Effective hole mass, formation energy and effective electron mass of crystals that contain phosphorus

This table holds effective hole mass, formation energy and effective electron mass for 7 crystals that contain phosphorus. The values come from revPBE calculations run in GPAW 26.7.0.

| crystal | structure | hole mass (mₑ) | formation energy (eV/atom) | electron mass (mₑ) |
|---|---|---|---|---|
| Li2TaPO6 | R3 | 2.486 | -2.092 | 1.1 |
| LaPb2PO6 | Fm-3m | 0.479 | -1.698 | 0.3 |
| AlGa2B3P3N3 | P31m | 0.408 | -0.424 | 0.3 |
| Al2GaB3P3N3 | P31m | 0.408 | -0.542 | 0.3 |
| B2PN | P3m1 | 0.327 | -0.152 | 0.4 |
| GaBP2 | P3m1 | 0.319 | -0.107 | 0.3 |
| Ga8As3P5 | Pm | 0.152 | -0.378 | 0.1 |

The highest formation energy in the table belongs to GaBP2, at -0.107 eV/atom. At the other end is Li2TaPO6, with -2.092 eV/atom. The formation energy and the effective hole mass tend to move in opposite directions: a higher formation energy usually comes with a smaller effective hole mass. B2PN and Ga8As3P5 go against this. The formation energy is -0.152 eV/atom for B2PN and -0.378 eV/atom for Ga8As3P5, while the effective hole mass is 0.327 mₑ for B2PN and 0.152 mₑ for Ga8As3P5, so B2PN has the larger effective hole mass despite its higher formation energy.

Calculations like these leave open whether every crystal can be made, and a few of them exist only on paper.